The table below lists the minimum direct gaps of 14 crystals of four elements, as calculated with PBE in GPAW 26.7.0. Prior to these calculations, all structures were relaxed with LDA. The mean atomic mass is included for reference. It is determined by the formula, not by the calculations.

```
crystal,minimum direct gap (eV),mean atomic mass (u)
Ba2YGaTe5 (Cmc2_1),0.4,119.03
ScGaIn4N6 (P3m1),0.5,54.83
ZrHf2TiS8 (P-42m),0.7,62.71
MgCd2HgTe4 (Pm),0.7,120.01
K2Zn3TeN2 (P6/mmm),1.0,53.74
ZnCdSb3I (Cc),1.1,111.66
Zn3BeCd4S8 (Pm),1.7,56.95
BaCaTi2O6 (Pm),2.3,36.91
KLaSn2O6 (P4/mmm),2.4,51.14
Sr2ZrPbO6 (P4/mmm),2.5,56.97
Ba2ZrTiO6 (P4mm),2.6,50.97
Sr2HfTiO6 (Amm2),2.9,49.76
Sr2ZnWO6 (P2_1/c),3.1,52.05
KLaZr2O6 (Pmm2),3.5,45.64
```

As a rule, though not without exceptions, the crystals with the higher mean atomic mass are those with the smaller minimum direct gap. One exception is Sr2ZnWO6, compared with BaCaTi2O6. Although the mean atomic mass of Sr2ZnWO6 is higher (52.05 u against 36.91 u), its minimum direct gap (3.1 eV) is larger than that of BaCaTi2O6 (2.3 eV). For the 7 crystals in the table that contain oxygen, the mean minimum direct gap amounts to 2.8 eV. The remaining crystals average 0.9 eV. Of the crystals in the table, KLaZr2O6 has the largest minimum direct gap, at 3.5 eV, and Ba2YGaTe5 has the smallest, at 0.4 eV.